Listed below are 12 crystals that contain gallium together with their effective electron mass and minimum direct gap. The values come from PBE+D3(BJ) calculations performed in GPAW.

```
crystal,structure,electron mass (mₑ),minimum direct gap (eV)
GaAgCl4,C2/m,0.49,1.979
AlGaO3,Pmn2_1,0.38,2.205
Al2Ga6TeSe7,P3m1,0.37,0.590
AlGaTe2,P3m1,0.30,0.994
Ga4SeS3,Cm,0.17,1.228
GaInS2,P6_3mc,0.16,0.986
GaN,wurtzite,0.15,1.716
Ga8Te2Se5S,Pm,0.13,0.586
Ga2InSe2S,Cm,0.12,0.803
Ga2In6Se5S3,Pm,0.11,0.563
Ga6TeSe5,Cm,0.10,0.655
GaIn3Se3S,Pm,0.08,0.395
```

The effective electron masses range from 0.08 mₑ for GaIn3Se3S to 0.49 mₑ for GaAgCl4. Crystals with a larger minimum direct gap tend to have a larger effective electron mass as well, although the trend is not without exceptions. A case that does not fit is the comparison of GaN (minimum direct gap 1.716 eV, effective electron mass 0.15 mₑ) with Al2Ga6TeSe7 (minimum direct gap 0.590 eV, effective electron mass 0.37 mₑ), where the larger minimum direct gap is accompanied by a smaller effective electron mass. The 3 crystals that contain aluminium have a mean effective electron mass of 0.35 mₑ, compared with 0.17 mₑ for the others. Al2Ga6TeSe7 and Ga8Te2Se5S have nearly the same minimum direct gap (0.590 eV and 0.586 eV) but clearly different effective electron masses (0.37 mₑ and 0.13 mₑ).